Here are Young's modulus and effective hole mass for 6 crystals of three elements. Every value was calculated with HSE06, using the unnamed plane-wave code.

```
crystal     structure  Young's modulus (GPa)  hole mass (mₑ)
MgWN2        P6_3/mmc                 526.10            0.35
TiNiGe   half-Heusler                 238.85            0.72
MgHfN2           P3m1                 201.93            0.50
MgZrN2           P3m1                 197.76            0.55
CoPtCl6           R-3                  55.09            2.10
CoPtBr6           R-3                  45.66            0.87
```

- The largest effective hole mass in the table belongs to CoPtCl6 at 2.10 mₑ, and the smallest to MgWN2 at 0.35 mₑ.
- There is a tendency for effective hole mass and Young's modulus to move in opposite directions: where the effective hole mass is larger, the Young's modulus is usually lower.
- TiNiGe goes against this: its effective hole mass is larger than that of MgHfN2 (0.72 mₑ against 0.50 mₑ), yet its Young's modulus is higher, 238.85 GPa against 201.93 GPa.
- Averaged over the 3 crystals that contain magnesium, the effective hole mass is 0.47 mₑ, compared with 1.23 mₑ for the rest.